This table covers 15 crystals of the CdI2 type. Their lattice parameter a and density were obtained from calculations with PBE+D3(BJ) in GPAW 26.7.0. The mean atomic mass is not a calculated result but follows directly from the chemical formula.

```
crystal  a (Å)  mean atomic mass (u)  density (g/cm³)
SnTe2    4.281                 124.6            6.870
MgI2     4.124                  92.7            4.595
VI2      4.052                 101.6            5.471
IrTe2    3.929                 149.1           10.546
SnSe2    3.835                  92.2            6.012
SnS2     3.664                  60.9            4.512
TaTe2    3.635                 145.4            9.524
MgCl2    3.616                  31.7            2.403
PtAs2    3.569                 115.0           10.618
IrS2     3.505                  85.4            8.494
RuS2     3.377                  55.1            5.679
PtP2     3.320                  85.7            9.832
SnO2     3.209                  50.2            6.135
PtO2     3.141                  75.7           10.623
TiO2     2.979                  26.6            3.827
```

SnTe2 shows the largest lattice parameter a in the table (4.281 Å), while TiO2 shows the smallest lattice parameter a (2.979 Å). Crystals with a higher mean atomic mass generally have a larger lattice parameter a as well.

TaTe2 has a higher mean atomic mass than MgI2 (145.4 u against 92.7 u), yet its lattice parameter a is smaller, at 3.635 Å against 4.124 Å. The lattice parameter a increases steadily down the group in the series SnO2 3.209 Å, SnS2 3.664 Å, SnSe2 3.835 Å, SnTe2 4.281 Å. Averaged over the 3 crystals that contain oxygen, the lattice parameter a is 3.110 Å, compared with 3.742 Å for the remaining entries.